### Calculated lattice parameter c and volume per atom, crystals with the wurtzite structure

Below are lattice parameter c and volume per atom for 12 crystals with the wurtzite structure. All numbers come from our own SevenNet-l3i5 calculations in SevenNet 0.13.0.

```
crystal   c (Å)  volume per atom (Å³)
SiPb     7.4043                32.053
GaSb     7.1835                29.781
InAs     7.1245                29.548
GaAs     6.6556                23.791
AlAs     6.6239                23.546
BeTe     6.6603                22.926
LiCl     6.2713                21.171
AlP      6.3723                20.860
ZnS      6.3150                20.270
CdO      5.8203                17.113
NbN      6.0735                13.439
ZnO      5.3028                12.416
```

The lattice parameter c and the volume per atom tend to rise together here: a larger lattice parameter c usually comes with a larger volume per atom. Not every pair follows the pattern. For BeTe and GaAs, the lattice parameters c are 6.6603 Å and 6.6556 Å, so BeTe has the larger lattice parameter c, yet the volumes per atom are 22.926 Å³ and 23.791 Å³, and the volume per atom of BeTe is the smaller one. Among these crystals, SiPb shows the largest lattice parameter c (7.4043 Å), while ZnO shows the smallest (5.3028 Å).